**Manganese-doped crystals that contain carbon: distance to the site's neighbours, change in volume per atom and substitution energy**

The data set covers 9 manganese-doped crystals that contain carbon. For each crystal it gives distance to the site's neighbours, change in volume per atom and substitution energy, calculated with MACE-MPA-0 using MACE 0.3.16.

| crystal | crystal structure | defect | mean distance to neighbours (Å) | change in volume (%) | substitution energy (eV) |
|---|---|---|---|---|---|
| Ni3C | R-3c | Mn-doped, cell of 32 atoms | 1.939 | 0.50 | -0.16 |
| Re2C | P6_3/mmc | Mn-doped, cell of 24 atoms | 2.099 | -1.39 | 0.27 |
| MoC | WC type | Mn-doped, cell of 36 atoms | 2.117 | -0.93 | 1.20 |
| SiGe2C | P3m1 | Mn-doped, cell of 32 atoms | 2.151 | 0.34 | 1.51 |
| ZrTi2VC4 | Pmmm | Mn-doped, cell of 32 atoms | 2.126 | -0.45 | 1.89 |
| SiC | P6_3mc | Mn-doped, cell of 32 atoms | 1.914 | -0.10 | 2.40 |
| TiTaC2 | R-3m | Mn-doped, cell of 28 atoms | 2.168 | -0.74 | 3.05 |
| ZrTa2C3 | P-3m1 | Mn-doped, cell of 24 atoms | 2.268 | -1.78 | 3.18 |
| HfC | rock salt | Mn-doped, cell of 32 atoms | 2.271 | -1.38 | 3.88 |

The substitution energy ranges from -0.16 eV for Mn-doped Ni3C to 3.88 eV for Mn-doped HfC. Crystals with a larger distance to the site's neighbours mostly have a higher substitution energy as well. Mn-doped MoC and Mn-doped SiC run against this tendency. The distance to the site's neighbours of Mn-doped MoC is larger, at 2.117 Å against 1.914 Å. Yet its substitution energy is lower, at 1.20 eV against 2.40 eV.

Defect energies use the pure elements as the reference for exchanged atoms. Every defect is neutral.